## Table of minimum optical phonon frequency and mean nearest-neighbour distance for crystals of space group I-4m2

Listed below are 9 crystals of space group I-4m2 with their minimum optical phonon frequency and mean nearest-neighbour distance. These are calculated values, obtained with LDA in CP2K. Unlike the other columns, the mean atomic mass is taken from the formula rather than from the calculations.

```
crystal    mean atomic mass (u)  min. optical phonon at Γ (cm⁻¹)  mean nearest-neighbour distance (Å)
Bi2AsSeCl                 121.5                           -77.44                                 2.97
GeBiSbSe4                 102.8                          -125.65                                 2.79
Hg5Se2S3                  125.7                            17.05                                 2.56
AlSb2P3                    60.6                           -36.76                                 2.49
Ga3In2As5                  81.3                            44.46                                 2.48
In2CuPSe2                  80.4                            48.96                                 2.45
Al2BAs2P                   40.9                           108.22                                 2.24
Al3P2N                     26.2                           127.23                                 2.15
Sc2AlN3                    26.5                           174.32                                 1.99
```

The minimum optical phonon frequency and the mean nearest-neighbour distance tend to move in opposite directions: crystals with a higher minimum optical phonon frequency mostly show a smaller mean nearest-neighbour distance. For Bi2AsSeCl and GeBiSbSe4 the tendency is reversed. The minimum optical phonon frequency is -77.44 cm⁻¹ for Bi2AsSeCl and -125.65 cm⁻¹ for GeBiSbSe4, while the mean nearest-neighbour distance is 2.97 Å and 2.79 Å, so that the mean nearest-neighbour distance of Bi2AsSeCl is larger despite its higher minimum optical phonon frequency. Regarding the phonon frequencies listed in the table, please read any negative entry as an imaginary frequency. Such a mode means the structure, as given, is not stable.